Below you will find 7 crystals that contain cadmium. Their densities of states near the Fermi level were calculated with MS2, and VASP 6.6.1 was the program used. Before these calculations, each structure was relaxed with r2SCAN. Do not count the mean atomic mass among the results. You can work it out from the formula.

| crystal | mean atomic mass (u) | DOS within 0.2 eV of the Fermi level (states/eV per atom) |
|---|---|---|
| SrCd2Bi2 (P-3m1) | 146 | 0.06 |
| Cd3AsP (Cmme) | 89 | 0.13 |
| Cd3SnS4 (Pm-3m) | 73 | 0.14 |
| Cd3TeSe2 (P-3m1) | 104 | 0.19 |
| CdCu2SnO4 (I4mm) | 53 | 0.38 |
| Nb2Cd3Sb4 (P-43m) | 112 | 0.77 |
| Nb2Cd3Bi4 (P-43m) | 151 | 0.80 |

In this set, Nb2Cd3Bi4 has the highest density of states near the Fermi level: 0.80 states/eV per atom. SrCd2Bi2 lies at the other end, with 0.06 states/eV per atom. Look at the mean atomic mass and density of states near the Fermi level columns side by side. No clear trend appears in this set.